For 8 crystals that contain silicon, the table gives the mean nearest-neighbour distance, density and band gap that RPBE calculations in ABINIT yield.

| crystal | structure | mean nearest-neighbour distance (Å) | density (g/cm³) | band gap (eV) |
|---|---|---|---|---|
| WSiGe | I4mm | 2.660 | 10.65 | 0.000 |
| TaSiGe | I4mm | 2.746 | 9.80 | 0.000 |
| TiPtSi | half-Heusler | 2.567 | 8.64 | 0.869 |
| MoSiGe | I4mm | 2.650 | 7.39 | 0.000 |
| SiO2 | rutile | 1.774 | 4.10 | 5.034 |
| Si2GeSn | R3m | 2.504 | 4.00 | 0.000 |
| Si3Sn | R3m | 2.441 | 3.45 | 0.210 |
| SiO2 | P6_222 | 1.625 | 2.36 | 5.785 |

Of all entries, WSiGe has the highest density, at 10.65 g/cm³, and SiO2 (P6_222) the lowest density, at 2.36 g/cm³. As a rule, the mean nearest-neighbour distance is larger where the density is higher. WSiGe runs against this tendency: its density is higher than that of TaSiGe (10.65 g/cm³ against 9.80 g/cm³), yet its mean nearest-neighbour distance is smaller (2.660 Å against 2.746 Å). Splitting the table, we find a mean density of 7.96 g/cm³ for the 4 crystals that contain germanium and of 4.64 g/cm³ for all others. Measured band gaps are usually larger than those that RPBE gives.